Calculated data: band gaps of 11 crystals that contain hydrogen. Method: G0W0@PBE. Program: ABINIT 10.8.3. Structures were relaxed with PBEsol before these calculations. The mean atomic mass is not a calculated result. It follows from the formula.

| crystal | mean atomic mass (u) | band gap (eV) |
|---|---|---|
| SrH2 (fluorite) | 29.88 | 2.767 |
| CsKHCl (P4mm) | 52.12 | 5.236 |
| CuH (wurtzite) | 32.28 | 0.860 |
| BaAlGeH (P3m1) | 59.49 | 1.001 |
| LiH (rock salt) | 3.97 | 4.814 |
| Sr2H2BrCl (P4mm) | 48.77 | 5.901 |
| KSrH3 (cubic perovskite) | 25.95 | 3.147 |
| LiSrH3 (cubic perovskite) | 19.52 | 3.517 |
| NaMgHBr2 (Pmmm) | 41.62 | 5.672 |
| NaHO (P2_1/m) | 13.33 | 5.866 |
| Ca2HN (P-3m1) | 23.79 | 2.481 |

In this table, mean atomic mass and band gap show no clear relation. The largest band gap is that of Sr2H2BrCl, at 5.901 eV. The smallest band gap is that of CuH, at 0.860 eV.